# Mean nearest-neighbour distance, band gap and formation energy of crystals of space group Pmm2 that contain oxygen

Here are 7 crystals of space group Pmm2 that contain oxygen, and for each one we've got the mean nearest-neighbour distance, band gap and formation energy, computed with PBEsol using GPAW 26.7.0.

```
crystal,mean nearest-neighbour distance (Å),band gap (eV),formation energy (eV/atom)
TiGeSeO2,2.1009,0.3,-1.527
TiSnSeO2,2.1248,0.0,-1.632
TiPbSeO2,2.1494,0.0,-1.684
SiGe2SnO8,1.8552,1.7,-1.934
Sr2TiSnO6,2.0969,2.2,-2.755
Ba2ZrTiO6,2.1381,2.4,-3.276
Zr3TiO8,1.9963,2.7,-3.371
```

Crystals with a higher formation energy mostly have a smaller band gap. TiGeSeO2 and TiPbSeO2 don't follow the trend. The formation energy of TiGeSeO2 is -1.527 eV/atom, that of TiPbSeO2 -1.684 eV/atom, yet TiGeSeO2 has the larger band gap: 0.3 eV against 0.0 eV. One thing to remember about PBEsol: its band gaps are usually on the small side compared with measurements.